### Calculated densities of states near the Fermi level for crystals of three elements

The following table covers 6 crystals of three elements. It shows their calculated densities of states near the Fermi level, obtained with PBEsol in CP2K. The atomic positions and cell shapes had already been relaxed with r2SCAN+D3(BJ). The present calculations start from those structures. The mean atomic mass follows from the formula alone. No calculation of the crystal is needed for it.

```
crystal  structure  mean atomic mass (u)  DOS within 0.2 eV of the Fermi level (states/eV per atom)
AlPTe4        I222                  94.7                                                      0.250
ZnGeO3         R3m                  37.2                                                      0.136
ReWS4           Cm                  83.0                                                      0.453
NbAsS4          Cm                  49.3                                                      0.131
PtSnTe4       P3m1                 137.4                                                      0.329
NbSbS4          Cm                  57.2                                                      0.234
```

Of all the crystals here, ReWS4 has the highest density of states near the Fermi level, with 0.453 states/eV per atom. The lowest density of states near the Fermi level is found for NbAsS4, with 0.131 states/eV per atom. The density of states near the Fermi level and the mean atomic mass tend to move together. A crystal with a higher density of states near the Fermi level usually has a higher mean atomic mass as well. The tendency does not hold everywhere. Take ZnGeO3 and NbAsS4. The density of states near the Fermi level of ZnGeO3 is 0.136 states/eV per atom and that of NbAsS4 is 0.131 states/eV per atom, so ZnGeO3 has the higher density of states near the Fermi level. Even so, the mean atomic mass of ZnGeO3 is lower than that of NbAsS4, 37.2 u compared with 49.3 u.